We ran PBEsol calculations in the unnamed code on 17 crystals of three elements and collected their minimum direct gap, effective electron mass and formation energy in the table below. No calculation is needed for the mean atomic mass: it follows from the chemical formula.

| crystal | structure | mean atomic mass (u) | minimum direct gap (eV) | electron mass (mₑ) | formation energy (eV/atom) |
|---|---|---|---|---|---|
| TaZn2N3 | C2/m | 59 | 0.99 | 0.66 | −0.40 |
| Ta2MoO8 | Cmm2 | 53 | 1.62 | 0.64 | −2.54 |
| SiCN2 | Pmn2_1 | 17 | 2.29 | 0.63 | −0.11 |
| HfWO5 | I4mm | 63 | 1.53 | 0.44 | −2.59 |
| BeAgN | P2_1/c | 44 | 1.30 | 0.41 | −0.20 |
| LiGaS2 | I-42d | 35 | 2.99 | 0.33 | −1.05 |
| Na2Ag3Cl5 | C2/m | 55 | 1.71 | 0.31 | −0.99 |
| K5AgS3 | P-62m | 44 | 1.23 | 0.31 | −0.83 |
| Ga3AlN4 | P3m1 | 37 | 2.28 | 0.20 | −0.80 |
| AlGa7N8 | Cm | 39 | 2.14 | 0.19 | −0.70 |
| Ga3As2P | Cmc2_1 | 65 | 0.85 | 0.15 | −0.34 |
| Cd5Se2S3 | R3m | 82 | 0.64 | 0.08 | −0.61 |
| Zn3CdTe4 | P6_3mc | 102 | 1.05 | 0.08 | −0.39 |
| Zn2CdTe3 | P6_3mc | 104 | 0.85 | 0.07 | −0.37 |
| ZnCdTe2 | P3m1 | 108 | 0.73 | 0.07 | −0.37 |
| Ga4As3P | Amm2 | 67 | 0.70 | 0.05 | −0.33 |
| In7AsP6 | Cm | 76 | 0.40 | 0.03 | −0.21 |

The minimum direct gap and the effective electron mass mostly rise together here, with a few crystals out of step. An exception to watch for is Ga3AlN4. Its minimum direct gap of 2.28 eV is above the 0.99 eV of TaZn2N3, and still its effective electron mass (0.20 mₑ) is smaller than that of TaZn2N3 (0.66 mₑ). Although SiCN2 and Ga3AlN4 are close in minimum direct gap (2.29 eV and 2.28 eV), they are well apart in effective electron mass (0.63 mₑ and 0.20 mₑ).